The table below lists the formation energy and degree of spin polarisation near the Fermi level of 10 crystals that contain vanadium, all calculated with PBE in GPAW 26.7.0.

\begin{tabular}{lrr}
\hline
crystal & formation energy (eV/atom) & degree of spin polarisation (\%) \\
\hline
HfVCo4Si4 (Cmmm) & -0.53 & 11.2 \\
VSnPbC (P3m1) & 0.74 & 41.9 \\
HfVN2 (P4/mmm) & -1.25 & 49.9 \\
VMoSe4 (Cmmm) & -0.39 & 11.4 \\
ScHf2V (Pmm2) & 0.19 & 20.7 \\
Ta2NbV2CrC4 (Pm) & -0.45 & 6.0 \\
VMoN2 (P3m1) & -0.74 & 27.7 \\
HfV (CsCl type) & 0.16 & 29.0 \\
HfVAsP (Imm2) & -0.75 & 22.5 \\
VPd3 (I4/mmm) & -0.26 & 67.0 \\
\hline
\end{tabular}

We see no consistent pattern between the degree of spin polarisation near the Fermi level and the formation energy among these entries. The degree of spin polarisation near the Fermi level is highest for VPd3 and lowest for Ta2NbV2CrC4, at 67.0 % and 6.0 % respectively.

Some of these crystals exist only on paper, and calculations like these do not show which of them can be made.